### Values of density and lattice parameter a in crystals of space group R-3 that contain oxygen

Below are 12 crystals of space group R-3 that contain oxygen with their density and lattice parameter a, each calculated with PBE+D3 using CP2K.

```
crystal    density (g/cm³)  a (Å)
AgBiO3               8.022   5.80
Ga2InBiO6            7.484   5.42
Ba2BiSbO6            7.062   6.19
LiBiO3               6.862   5.54
La2AlGaO6            6.764   5.49
In2O3                6.592   5.63
NaBiO3               6.164   5.71
TeSO6                5.238   4.74
ZnCdC2O6             4.603   4.85
AsHO3                4.600   4.67
MgCdC2O6             3.959   4.86
CaMgC2O6             2.771   4.86
```

The lattice parameter a and the density mostly rise together: a larger lattice parameter a usually comes with a higher density. NaBiO3 runs against this trend. Its lattice parameter a is larger than that of Ga2InBiO6 (5.71 Å against 5.42 Å), yet its density is lower (6.164 g/cm³ against 7.484 g/cm³). The tendency fails for MgCdC2O6 and TeSO6 too. Here MgCdC2O6 has the larger lattice parameter a, 4.86 Å against 4.74 Å, but its density (3.959 g/cm³) is lower than that of TeSO6 (5.238 g/cm³).